This table collects calculated minimum direct gap, melting point, density and volume per atom for 6 crystals that contain bismuth. The calculations were carried out in VASP with r2SCAN. Melting was simulated with a machine-learned potential, and the result corrected to r2SCAN.

| crystal | minimum direct gap (eV) | melting point (K) | density (g/cm³) | volume per atom (Å³) |
|---|---|---|---|---|
| NaBiS2 | 2.0 | 1206 | 5.16 | 23.8 |
| NaBiSe2 | 1.6 | 1140 | 6.03 | 26.8 |
| LiBiS2 | 1.8 | 1126 | 5.43 | 21.4 |
| LiBiSe2 | 1.4 | 1069 | 6.41 | 24.2 |
| TlBiSe2 | 0.5 | 1007 | 7.86 | 30.2 |
| TlBiTe2 | 0.7 | 901 | 7.78 | 35.7 |

The melting point is highest for NaBiS2, at 1206 K, and lowest for TlBiTe2, at 901 K. In most cases a larger minimum direct gap goes with a higher melting point. LiBiS2 and NaBiSe2 are a case where the tendency fails, since LiBiS2 has the larger minimum direct gap (1.8 eV compared with 1.6 eV) but a melting point that is lower (1126 K compared with 1140 K).